Band gap, density and lattice parameter a in a set of crystals of space group P-6m2 that contain bromine

Below are the band gap, density and lattice parameter a of 9 crystals of space group P-6m2 that contain bromine. They were calculated with LDA. The program was Quantum ESPRESSO 7.5. The formula of each crystal gives its mean atomic mass. No calculation is involved in that value.

| crystal | band gap (eV) | density (g/cm³) | mean atomic mass (u) | a (Å) |
|---|---|---|---|---|
| CaCdAsBr | 0.00 | 4.478 | 77 | 4.7014 |
| Ca2IBr3 | 3.04 | 3.204 | 74 | 4.8691 |
| Cu2IBr3 | 0.00 | 5.420 | 82 | 4.1375 |
| Y2BrNF2 | 2.46 | 5.096 | 52 | 3.8866 |
| Zn2IBr3 | 0.00 | 4.860 | 83 | 4.3711 |
| Cd2IBr3 | 0.00 | 4.807 | 99 | 4.6689 |
| CsBa2PBr2 | 1.01 | 4.520 | 100 | 4.4938 |
| Co2IBr3 | 0.00 | 5.776 | 81 | 4.0265 |
| Mg2IBr3 | 1.49 | 3.694 | 69 | 4.5256 |

Where the density is higher, the lattice parameter a is usually smaller. CaCdAsBr and Mg2IBr3 form an exception. CaCdAsBr has the higher density of the two, with 4.478 g/cm³ against 3.694 g/cm³. Its lattice parameter a, however, is larger, with 4.7014 Å against 4.5256 Å. The largest lattice parameter a belongs to Ca2IBr3. The smallest lattice parameter a belongs to Y2BrNF2. LDA usually gives volumes slightly smaller than measured. Its densities are therefore slightly too high.